### Computed band gap and effective hole mass of crystals of three elements

We calculated band gap and effective hole mass for 17 crystals of three elements with LDA in VASP, and the results are collected in the table below. Structural relaxation was done separately and earlier, with r2SCAN. Keep in mind that the mean atomic mass is taken from the formula rather than calculated.

```
crystal    structure  band gap (eV)  hole mass (mₑ)  mean atomic mass (u)
TiSi3O8         P3m1          4.164            1.44                  21.7
Na2TeO3          P-3          3.213            3.30                  36.9
K3TaO8         I-42m          3.054            3.57                  35.5
La2SO2         P-3m1          2.838            1.52                  68.4
BiBrO           Pnma          2.586            1.15                 101.6
Zr3Si3N8          R3          2.343            1.76                  33.6
ScNbO4         P-4m2          1.810            1.32                  33.6
LaNbO4         P-4m2          1.294            4.70                  49.3
TiSiC2          P3m1          1.000            0.36                  25.0
SrNiO3      P6_3/mmc          0.977            3.22                  38.9
B5As2P3          R3m          0.960            0.28                  29.7
Si7PbC8           Pm          0.891            0.62                  31.2
Ga2CdS4         Ama2          0.854            0.51                  54.3
ZnCd2Te3          Pm          0.531            0.14                 112.2
Sr3Si2Sb4       C2/c          0.460            0.28                  89.6
W2SO5           P4mm          0.387            1.31                  60.0
Sc2AlN3         Immm          0.340            0.39                  26.5
```

In most cases a larger band gap goes along with a larger effective hole mass. TiSi3O8 goes against this: its band gap is larger than that of LaNbO4 (4.164 eV against 1.294 eV), yet its effective hole mass is smaller (1.44 mₑ against 4.70 mₑ).